Table of change in volume per atom, maximum gap near the Fermi level and distance to the site's neighbours for point defects in crystals that contain oxygen

Listed below are 15 point defects in crystals that contain oxygen with their change in volume per atom, maximum gap near the Fermi level and distance to the site's neighbours. These are calculated values, obtained with r2SCAN in VASP.

| crystal | crystal structure | defect | change in volume (%) | max. gap near the Fermi level (eV) | mean distance to neighbours (Å) |
|---|---|---|---|---|---|
| BeO | wurtzite | 4.17% P | 4.746 | 5.265 | 1.99 |
| Na2SO4 | Fddd | Cd-doped, cell of 28 atoms | 3.743 | 3.054 | 2.61 |
| BaO2 | I4/mmm | Sr-doped, cell of 24 atoms | -1.833 | 2.799 | 2.69 |
| Li3PO4 | Pmn2_1 | Br-doped, cell of 32 atoms | 8.363 | 2.726 | 2.26 |
| PbAs2O6 | P-31m | Ge-doped, cell of 27 atoms | -2.345 | 2.724 | 1.90 |
| ZrO2 | P2_1/c | Ni-doped, cell of 24 atoms | -2.498 | 2.647 | 2.09 |
| SiGeO4 | Cmmm | Sb-doped, cell of 24 atoms | 5.987 | 2.565 | 2.04 |
| ZnO | zinc blende | 25% H | -0.845 | 2.510 | 1.94 |
| Ti2N2O | Cmc2_1 | F-doped, cell of 30 atoms | 1.154 | 2.475 | 1.95 |
| ScZnInO4 | R3m | Ga-doped, cell of 28 atoms | 0.796 | 2.321 | 1.91 |
| BaZnSO | Cmcm | 12.5% In | 2.247 | 2.144 | 2.14 |
| Si2GeSnO8 | Pm | 12.5% N | 1.901 | 1.643 | 1.86 |
| SrTiO3 | cubic perovskite | Pd-doped, cell of 40 atoms | 0.081 | 1.336 | 1.98 |
| Si3GeO8 | Immm | Fe-doped, cell of 36 atoms | 1.081 | 1.221 | 1.86 |
| Ca3SnO | Pm-3m | 25% Bi | 0.212 | 0.302 | 3.45 |

At 8.363 %, the change in volume per atom of Br-doped Li3PO4 is the largest in the table. That of Ni-doped ZrO2, at -2.498 %, is the smallest. There is no evident connection between the maximum gap near the Fermi level and the change in volume per atom among these crystals. Br-doped Li3PO4 and Ge-doped PbAs2O6 have nearly the same maximum gap near the Fermi level (2.726 eV and 2.724 eV) but clearly different values of change in volume per atom (8.363 % and -2.345 %).